**Calculated Fermi velocity and density of states near the Fermi level of crystals that contain copper**

In the table, calculated values of the Fermi velocity and density of states near the Fermi level are given for 7 crystals that contain copper. The calculations were performed with CP2K 2026.2 at the PBE+D3(BJ) level. The calculations were based on structures relaxed in advance with PBEsol. The column for the mean atomic mass is given by the formula and does not depend on the calculations.

```
crystal                mean Fermi velocity (×10⁵ m/s)  mean atomic mass (u)  DOS within 0.2 eV of the Fermi level (states/eV per atom)
LaCu2 (P6/mmm)                                    5.6                 88.67                                                      0.585
ZnCuSe2 (R3m)                                     4.6                 71.72                                                      0.473
InCuSeS (R3m)                                     4.3                 72.35                                                      0.461
Al3Cu (P-3m1)                                    10.2                 36.12                                                      0.325
MgCuBi (half-Heusler)                             8.3                 98.94                                                      0.200
InCuAg2 (I-4m2)                                  12.5                 98.53                                                      0.288
LuInCu2 (Heusler)                                 7.3                104.22                                                      0.321
```

The extremes of the Fermi velocity are given by InCuAg2 with 12.5 ×10⁵ m/s at the upper end and by InCuSeS with 4.3 ×10⁵ m/s at the lower end. A tendency is observed for the Fermi velocity to be lower where the density of states near the Fermi level is higher. LaCu2 goes against this: its density of states near the Fermi level is higher than that of InCuSeS (0.585 states/eV per atom against 0.461 states/eV per atom), yet its Fermi velocity is higher (5.6 ×10⁵ m/s against 4.3 ×10⁵ m/s).